We calculated electron affinity, minimum direct gap and ionisation energy for 19 films with (11-20) faces. The method was HSE06, and the program was the unnamed code. The crystal structures were relaxed beforehand with r2SCAN.

```
crystal             crystal structure    film  electron affinity (eV)  minimum direct gap (eV)  ionisation energy (eV)
LiNbO2(11-20)                P6_3/mmc   7.2 Å                     2.3                    1.007                    3.27
Zr2TaSiC4(11-20)                 P3m1   6.8 Å                     3.1                    0.463                    3.51
MgMoN2(11-20)                P6_3/mmc   7.2 Å                     3.1                    0.765                    3.88
SrCaCu2P2(11-20)                P-3m1   6.0 Å                     3.1                    1.122                    4.19
SnPbSe2(11-20)                   R-3m   8.7 Å                     3.4                    1.478                    4.86
MgZn2N2(11-20)                  P-3m1   9.9 Å                     3.4                    1.468                    4.90
NaCoO2(11-20)                    R-3m   5.8 Å                     2.3                    2.675                    4.94
Al3InBAs5(11-20)                  R3m   5.9 Å                     4.4                    0.623                    5.02
ScGaCu2O4(11-20)                P-3m1   6.2 Å                     2.7                    2.463                    5.13
In4CdSb4S(11-20)                  R3m   4.5 Å                     3.5                    1.996                    5.26
Si6GeC(11-20)                     R3m   3.7 Å                     4.3                    1.297                    5.39
HgGeS(11-20)                     P3m1  10.7 Å                     4.0                    1.571                    5.42
Ga2In3As3P2(11-20)                R3m   8.2 Å                     3.6                    1.833                    5.46
Zn5Te4Se(11-20)                   R3m   8.5 Å                     3.1                    2.675                    5.82
MgZn2Cd2Te5(11-20)                R3m   8.9 Å                     3.3                    2.554                    5.88
Al3GaP2N2(11-20)                 P3m1   5.2 Å                     3.7                    2.324                    5.91
AlInP2(11-20)                     R3m   8.0 Å                     3.8                    2.398                    5.95
KYS2(11-20)                      R-3m   4.1 Å                     2.0                    4.004                    5.96
Zn3Hg2SeS4(11-20)                 R3m   5.9 Å                     3.8                    2.649                    6.50
```

As a tendency, a higher ionisation energy goes with a larger minimum direct gap. The tendency does not hold for Ga2In3As3P2(11-20) and NaCoO2(11-20). Ga2In3As3P2(11-20) has a higher ionisation energy (5.46 eV vs. 4.94 eV). Its minimum direct gap is nonetheless smaller (1.833 eV vs. 2.675 eV). The 4 crystals that contain sulfur have a mean minimum direct gap of 2.555 eV. The others average 1.676 eV.